We run SIESTA 5.4.2 with PBE on 10 crystals that contain zinc and report their calculated minimum direct gap, density and volume per atom in the table.

| crystal | structure | minimum direct gap (eV) | density (g/cm³) | volume per atom (Å³) |
|---|---|---|---|---|
| ZnIn2Se4 | I-4 | 0.970 | 5.072 | 28.573 |
| Zn2Al3InO8 | R-3m | 2.814 | 5.037 | 10.703 |
| MgZn2CdO4 | Amm2 | 0.808 | 4.872 | 14.123 |
| Zn4CdS5 | R3m | 1.723 | 4.220 | 21.021 |
| Mg2Zn5CdO8 | R3m | 0.428 | 4.955 | 12.902 |
| ZnSiO3 | R3c | 3.541 | 5.405 | 8.693 |
| NaVZnO4 | Cmcm | 3.298 | 3.902 | 12.360 |
| MgZn4O5 | Imm2 | 1.191 | 4.948 | 12.276 |
| Mg4Zn3O7 | R3m | 2.344 | 4.864 | 9.884 |
| MgZnO2 | P4/mmm | 2.581 | 5.073 | 9.958 |

A larger minimum direct gap tends to go with a smaller volume per atom in this set. An exception is NaVZnO4, whose minimum direct gap of 3.298 eV is larger than that of Mg4Zn3O7 (2.344 eV), while its volume per atom, 12.360 Å³, is larger than that of Mg4Zn3O7, 9.884 Å³.

The tendency also fails for ZnIn2Se4 and Mg2Zn5CdO8. Here ZnIn2Se4 reaches 0.970 eV in minimum direct gap against 0.428 eV for Mg2Zn5CdO8, so its minimum direct gap is larger, yet its volume per atom is larger, with 28.573 Å³ against 12.902 Å³. Averaged over the 3 crystals that contain cadmium, the minimum direct gap comes to 0.986 eV, against 2.391 eV for the rest. At 3.541 eV, the minimum direct gap of ZnSiO3 exceeds that of every other crystal here, and at 0.428 eV, the minimum direct gap of Mg2Zn5CdO8 falls below all the rest.